**Mean nearest-neighbour distance, band gap and density of states near the Fermi level for a set of crystals with the zinc-blende structure**

I calculated the mean nearest-neighbour distance, band gap and density of states near the Fermi level of 13 crystals with the zinc-blende structure with PBE in Quantum ESPRESSO, and the results are in the table below.

| crystal | mean nearest-neighbour distance (Å) | band gap (eV) | DOS within 0.2 eV of the Fermi level (states/eV per atom) |
|---|---|---|---|
| WP | 2.3474 | 0.00 | 1.414 |
| WN | 2.0186 | 0.00 | 0.943 |
| AgSe | 2.5812 | 0.00 | 0.940 |
| CuSe | 2.3809 | 0.00 | 0.842 |
| InSi | 2.6448 | 0.00 | 0.714 |
| NbN | 2.0619 | 0.00 | 0.713 |
| CrSe | 2.5149 | 0.00 | 0.694 |
| CoGe | 2.2790 | 0.00 | 0.671 |
| TcN | 1.9790 | 0.00 | 0.619 |
| CoSi | 2.2024 | 0.00 | 0.514 |
| BiSb | 3.0877 | 0.00 | 0.492 |
| HfN | 2.1266 | 0.00 | 0.327 |
| GaBi | 2.7941 | 0.00 | 0.126 |

The mean nearest-neighbour distance ranges from 1.9790 Å for TcN to 3.0877 Å for BiSb. The mean nearest-neighbour distance does not follow the density of states near the Fermi level in any obvious pattern here. With densities of states near the Fermi level of 0.714 states/eV per atom and 0.713 states/eV per atom, InSi and NbN hardly differ in this respect. In mean nearest-neighbour distance, though, they are clearly apart: 2.6448 Å for InSi and 2.0619 Å for NbN.